**Crystals that contain niobium: density of states near the Fermi level and minimum optical phonon frequency**

The table below lists the density of states near the Fermi level and minimum optical phonon frequency of 18 crystals that contain niobium, calculated with LDA in SIESTA.

| crystal | DOS within 0.2 eV of the Fermi level (states/eV per atom) | min. optical phonon at Γ (cm⁻¹) |
|---|---|---|
| NbSbS4 (P-6m2) | 0.7 | 28.79 |
| NbAu2 (P6/mmm) | 0.3 | 47.30 |
| NbSiC2 (P6_3mc) | 0.4 | 67.55 |
| NbWI2N2 (Cm) | 0.4 | 74.49 |
| TiNb2Se6 (R-3) | 0.5 | 107.84 |
| TaNbC2 (Pmm2) | 0.8 | 119.90 |
| NbPtRu2 (Heusler) | 1.3 | 126.03 |
| TaNbCo6 (P4/mmm) | 1.0 | 139.83 |
| NbAgRu2 (Heusler) | 1.2 | 157.05 |
| ZrNbN2 (P-6m2) | 0.4 | 170.38 |
| NbMo (Cmmm) | 0.6 | 197.12 |
| NbMoN2 (P-3m1) | 0.4 | 202.98 |
| NbCoSb (half-Heusler) | 1.4 | 203.43 |
| NbAlRu2 (Heusler) | 0.1 | 203.75 |
| TaNbN2 (Pmm2) | 0.1 | 212.74 |
| NbS2 (CdI2 type) | 0.5 | 235.00 |
| NbC (P6_3/mmc) | 0.5 | 244.49 |
| NbC (WC type) | 0.8 | 523.15 |

NbC (WC type) has the highest minimum optical phonon frequency, 523.15 cm⁻¹, and NbSbS4 the lowest, 28.79 cm⁻¹. Sorting by minimum optical phonon frequency does not sort the crystals by density of states near the Fermi level in any clear way, so the two seem unrelated in this table. Compare NbMoN2 and NbCoSb: the minimum optical phonon frequency is almost equal (202.98 cm⁻¹ against 203.43 cm⁻¹), while the density of states near the Fermi level is 0.4 states/eV per atom against 1.4 states/eV per atom.